For 12 crystals that contain gallium, we report the shear modulus, volume per atom, elastic constant C11 and Debye temperature as obtained from calculations with PET-OMAD-S, run in UPET 0.3.1.

| crystal | structure | shear modulus (GPa) | volume per atom (Å³) | C11 (GPa) | elastic Debye temperature (K) |
|---|---|---|---|---|---|
| NaGaSnS4 | I-4 | 7.37 | 25.65 | 39 | 173.6 |
| Ga2InAs3 | I-4m2 | 30.34 | 24.50 | 107 | 270.5 |
| GaAs | zinc blende | 37.52 | 22.72 | 97 | 311.1 |
| Ga3InP4 | P-4m2 | 38.36 | 21.36 | 133 | 354.9 |
| GaAlP2 | I-42d | 43.76 | 20.29 | 120 | 446.0 |
| GaP | zinc blende | 45.11 | 20.10 | 119 | 400.8 |
| Al5GaAs2N4 | P3m1 | 49.08 | 13.96 | 173 | 481.1 |
| Al2GaIn3N6 | P3m1 | 67.46 | 13.10 | 257 | 480.4 |
| Al2GaInN4 | P-42m | 87.16 | 11.85 | 252 | 598.4 |
| Ga2IrRu | Heusler | 92.98 | 13.49 | 331 | 369.7 |
| Sc3GaInN5 | R3m | 97.87 | 11.08 | 369 | 609.7 |
| GaMo6Bi | Pm-3 | 110.32 | 15.90 | 421 | 415.3 |

Looking at the volume per atom and the Debye temperature side by side, one tends to fall as the other rises: a larger volume per atom mostly comes with a lower Debye temperature. Set against Ga2IrRu, GaAlP2 breaks the pattern: with 20.29 Å³ its volume per atom is larger than the 13.49 Å³ of Ga2IrRu, but with 446.0 K its Debye temperature is higher than the 369.7 K of Ga2IrRu. Splitting the table into the 4 crystals that contain nitrogen and all others gives mean volumes per atom of 12.50 Å³ and 20.50 Å³, respectively.

These results do not establish that all of the crystals can be made. Some of them exist only on paper.